The values in this table come from r2SCAN+D3(BJ) calculations in the unnamed code and cover the mean nearest-neighbour distance, formation energy and band gap of 14 crystals of space group I-42d. The mean atomic mass in the table follows from the formula and is not a calculated result.

```
crystal	mean atomic mass (u)	mean nearest-neighbour distance (Å)	formation energy (eV/atom)	band gap (eV)
AlCuTe2	86.43	2.58	-0.39	1.755
ZnSnAs2	83.48	2.49	-0.25	0.410
HfGe2N4	54.25	1.88	-0.65	3.163
Hf2GeN4	69.38	1.91	-1.25	2.086
Hf2AlPt2Sb	149.31	2.66	-1.10	1.172
ZnGeP2	49.99	2.33	-0.28	1.409
CuInS2	60.62	2.34	-0.69	0.408
Tl2GeTe	152.25	2.75	0.06	0.000
In2GeTe	107.47	2.69	-0.23	0.251
GaCuTe2	97.12	2.57	-0.31	0.814
GaAgSe2	83.88	2.47	-0.52	0.889
CuBS2	34.62	2.02	-0.52	1.926
MgHgTe2	120.02	2.79	-0.59	1.303
GaAlP2	39.66	2.36	-0.62	1.889
```

A higher mean atomic mass tends to go with a larger mean nearest-neighbour distance in this table. Counter to this tendency, the mean nearest-neighbour distance of Hf2GeN4 (1.91 Å) is smaller than that of GaAlP2 (2.36 Å), even though the mean atomic mass of Hf2GeN4 is higher (69.38 u vs 39.66 u).